Results for films that contain oxygen: surface energy and mean nearest-neighbour distance

Below are the surface energy and mean nearest-neighbour distance of 11 films that contain oxygen, all calculated with PET-OMat-S in UPET.

```
crystal        crystal structure    film  surface energy (J/m²)  mean nearest-neighbour distance (Å)
MgZnO2(11-20)               R-3m   7.6 Å                   1.71                                2.059
TaVO4(100)                  Cmmm   9.8 Å                   1.45                                1.931
Nb2O5(010)                  Pmmn  12.9 Å                   0.59                                1.884
HfTiO4(100)                I-4m2   3.9 Å                   0.63                                1.903
KGdO2(11-20)                R-3m   3.5 Å                   0.73                                2.253
Ag2O(111)                  Pn-3m   8.1 Å                   0.47                                2.081
YAlO3(11-20)                R-3c   8.0 Å                   1.21                                1.945
TaNO(001)                 P2_1/c   7.7 Å                   1.68                                1.963
Ba2TiO4(001)              I4/mmm  20.2 Å                   0.31                                2.228
TiWO4(100)                  Imm2   4.0 Å                   0.42                                1.853
WO3(100)                  P4/ncc   7.9 Å                   0.92                                1.839
```

MgZnO2(11-20) has the highest surface energy in the table, at 1.71 J/m², and Ba2TiO4(001) the lowest, at 0.31 J/m². I can't see any clear relation between the surface energy and the mean nearest-neighbour distance in this table. Taking the 3 crystals that contain titanium, the mean surface energy is 0.45 J/m², against 1.09 J/m² for the rest.